**Density of states near the Fermi level and work function across films that contain silicon**

Below are 12 films that contain silicon with their density of states near the Fermi level and work function, all computed at the LDA level using SIESTA 5.4.2. Geometries were relaxed with PBEsol before the runs reported here.

| crystal | crystal structure | film | DOS within 0.2 eV of the Fermi level (states/eV per atom) | work function (eV) |
|---|---|---|---|---|
| Ti2SiGe(11-20) | P-6m2 | 7.0 Å | 1.07 | 3.347 |
| TiCoSi(010) | Pnma | 3.7 Å | 0.88 | 4.386 |
| TaSi2(0001) | P6_422 | 10.9 Å | 0.72 | 4.283 |
| HfTiSi2Ge2(100) | C2 | 6.5 Å | 0.58 | 4.207 |
| Al13Co6Ni3Ir6Si2(110) | – | 8 Å, Si at the surface | 0.51 | 4.629 |
| WSi2(110) | I4/mmm | 11.3 Å | 0.45 | 4.438 |
| IrSi(001) | Pnma | 12.6 Å | 0.45 | 4.928 |
| MgScPtSi(10-10) | P6_3mc | 7.5 Å | 0.45 | 2.940 |
| WSiC2(11-20) | P3m1 | 4.6 Å | 0.43 | 4.625 |
| PtSi(010) | Pnma | 7.2 Å | 0.38 | 4.993 |
| CoPtSi2(010) | Pmc2_1 | 11.8 Å | 0.31 | 4.770 |
| WSiO4(100) | Cmmm | 6.4 Å | 0.10 | 5.235 |

Across the table, density of states near the Fermi level and work function mostly move in opposite directions, a higher density of states near the Fermi level usually meaning a smaller work function. Compare TiCoSi(010) and MgScPtSi(10-10): TiCoSi(010) has the higher density of states near the Fermi level, 0.88 states/eV per atom against 0.45 states/eV per atom, yet its work function of 4.386 eV is larger than the 2.940 eV found for MgScPtSi(10-10). The largest work function in the table belongs to WSiO4(100) (5.235 eV), the smallest to MgScPtSi(10-10) (2.940 eV).